### Calculated defect formation energy, outward shift of the neighbours and maximum shift of a host atom of point defects in crystals that contain nitrogen

For 13 point defects in crystals that contain nitrogen, the defect formation energy, outward shift of the neighbours and maximum shift of a host atom have been calculated with SevenNet-0, using SevenNet 0.13.0. The results are collected in the table below.

| crystal | crystal structure | defect | defect formation energy (eV) | mean outward shift of neighbours (Å) | max. shift of a host atom (Å) |
|---|---|---|---|---|---|
| Hf3Ti3N4O6 | Amm2 | O vacancy (next to 4 Ti), cell of 47 atoms | 4.844 | 0.19 | 0.22 |
| WMoN2 | P6_3/mmc | W vacancy, +0.75% biaxial strain in the (0001) plane, cell of 31 atoms | 0.664 | -0.04 | 0.17 |
| ScAl2InN4 | P3m1 | In vacancy, cell of 31 atoms | 4.963 | 0.11 | 0.30 |
| Zr2Hf3N5 | R-3m | N vacancy (next to 6 Zr), cell of 29 atoms | 2.968 | -0.01 | 0.04 |
| Ta2WMoN4 | P-6m2 | Ta-on-W antisite, cell of 32 atoms | -1.472 | 0.01 | 0.19 |
| Si2GeSn3N8 | Pm | Sn-on-Si antisite (site 1 of 2), cell of 28 atoms | 3.399 | 0.23 | 0.35 |
| Al5GaN6 | P31m | N vacancy (site 1 of 3), cell of 35 atoms | 6.024 | -0.01 | 0.01 |
| ZrHfN2O | Cm | N vacancy (site 4 of 6), cell of 29 atoms | 3.731 | 0.05 | 0.16 |
| MgSiN2 | Pna2_1 | Si vacancy, cell of 31 atoms | 10.720 | 0.18 | 0.27 |
| Ba2Zr2N3F3 | P-4m2 | F vacancy (4-fold site), cell of 29 atoms | 5.547 | 0.02 | 0.22 |
| Si3Ge2SnN8 | Pm | Si-on-Ge antisite (site 1 of 2), cell of 42 atoms | -2.424 | -0.10 | 0.16 |
| Sc4In3N7 | R3m | N vacancy (site 7 of 7), cell of 41 atoms | 2.459 | 0.01 | 0.13 |
| Al3Ga2InN6 | Cm | N vacancy (site 2 of 6), cell of 35 atoms | 4.568 | 0.02 | 0.32 |

The maximum shift of a host atom ranges from 0.01 Å for the N vacancy in Al5GaN6 to 0.35 Å for the Sn-on-Si antisite in Si2GeSn3N8. Crystals with a larger outward shift of the neighbours tend to have a larger maximum shift of a host atom as well, although the relation is not strict. The O vacancy in Hf3Ti3N4O6 and the N vacancy in Al3Ga2InN6 form an exception: the larger outward shift of the neighbours belongs to the O vacancy in Hf3Ti3N4O6 (0.19 Å, compared with 0.02 Å), whereas its maximum shift of a host atom (0.22 Å) is smaller than that of the N vacancy in Al3Ga2InN6 (0.32 Å).

The energies listed are for neutral defects, the atoms being exchanged with the pure elements.